## Calculated density and volume per atom of crystals of space group C2/m

The density and volume per atom of the 11 crystals of space group C2/m in the following table are calculated values, obtained with vdW-DF-cx as implemented in SIESTA 5.4.2. Unlike the other columns, the mean atomic mass is derived from the formula rather than calculated.

```
crystal	density (g/cm³)	volume per atom (Å³)	mean atomic mass (u)
Hg2Pb3S5	8.2	24.05	118
Hg2Pb3Te5	8.8	31.47	166
Hg2Pb3Se5	8.8	26.79	142
GaInO3	6.5	11.85	47
GeSiC2	4.2	12.22	31
NiCuO2	6.3	10.20	39
NbBr4	5.1	27.10	83
ZrHf3Se8	7.1	24.58	105
Au2P3	8.5	18.91	97
HfTaMoC3	12.2	11.17	82
In2Ge2O7	5.5	13.28	44
```

The volume per atom ranges from 10.20 Å³ for NiCuO2 up to 31.47 Å³ for Hg2Pb3Te5. In general, a higher mean atomic mass goes along with a larger volume per atom in this set. The tendency does not hold for every pair. Hg2Pb3S5 has the higher mean atomic mass (118 u against 83 u for NbBr4), yet its volume per atom of 24.05 Å³ is smaller than that of NbBr4, at 27.10 Å³. Another case of this kind is found in HfTaMoC3 and GeSiC2. At 82 u, the mean atomic mass of HfTaMoC3 is higher than the 31 u of GeSiC2, but the volume per atom of HfTaMoC3, 11.17 Å³, is smaller than the 12.22 Å³ of GeSiC2. Taken separately, the 3 crystals that contain lead average 27.44 Å³ in volume per atom, and the rest average 16.16 Å³.